Listed are 14 point defects in crystals that contain germanium and their distance to the site's neighbours and density of states near the Fermi level. The calculations used r2SCAN and were carried out in GPAW.

| crystal | crystal structure | defect | mean distance to neighbours (Å) | DOS within 0.4 eV of the Fermi level (states/eV per atom) |
|---|---|---|---|---|
| SrPd2Ge2 | I4/mmm | Y-doped, cell of 25 atoms | 3.38 | 0.51 |
| Ti2SiGe | C2/m | 25% As | 2.89 | 0.52 |
| TiGe2 | Fddd | 25% Hf | 2.84 | 0.34 |
| Ta5Ge3 | I4/mcm | 16.7% As | 2.80 | 0.41 |
| Mo3Ge | Pm-3n | 25% Al | 2.76 | 0.48 |
| CaSiGe | R3m | 25% Sb | 2.65 | 0.33 |
| LiPd2Ge | Heusler | 25% Al | 2.61 | 0.43 |
| LaRhGe3 | I4mm | 16.7% Sb | 2.56 | 0.31 |
| Ge | diamond | As-doped, cell of 32 atoms | 2.52 | 0.18 |
| SiGeSn | P3m1 | 25% Ga | 2.49 | 0.17 |
| Si2GeC | P3m1 | 25% B | 2.05 | 0.13 |
| Si4GeC | P3m1 | Al-doped, cell of 24 atoms | 1.98 | 0.10 |
| ZnGeH6 | R-3 | Sb-doped, cell of 32 atoms | 1.86 | 0.11 |
| Si5Ge2C3 | Cm | P-doped, cell of 30 atoms | 1.84 | 0.12 |

At one end of the density of states near the Fermi level column stands Ti2SiGe with 25% As with 0.52 states/eV per atom. At the other end stands Al-doped Si4GeC with 0.10 states/eV per atom. Crystals with a larger distance to the site's neighbours tend to have a higher density of states near the Fermi level as well. Compare TiGe2 with 25% Hf with Mo3Ge with 25% Al. With 2.84 Å against 2.76 Å, TiGe2 with 25% Hf has the larger distance to the site's neighbours. Its density of states near the Fermi level, however, is lower, at 0.34 states/eV per atom against 0.48 states/eV per atom. Al-doped Si4GeC and P-doped Si5Ge2C3 form a further exception. For Al-doped Si4GeC the distance to the site's neighbours is 1.98 Å and for P-doped Si5Ge2C3 it is 1.84 Å, so Al-doped Si4GeC has the larger distance to the site's neighbours. Even so, the density of states near the Fermi level of Al-doped Si4GeC, 0.10 states/eV per atom, is lower than that of P-doped Si5Ge2C3, 0.12 states/eV per atom.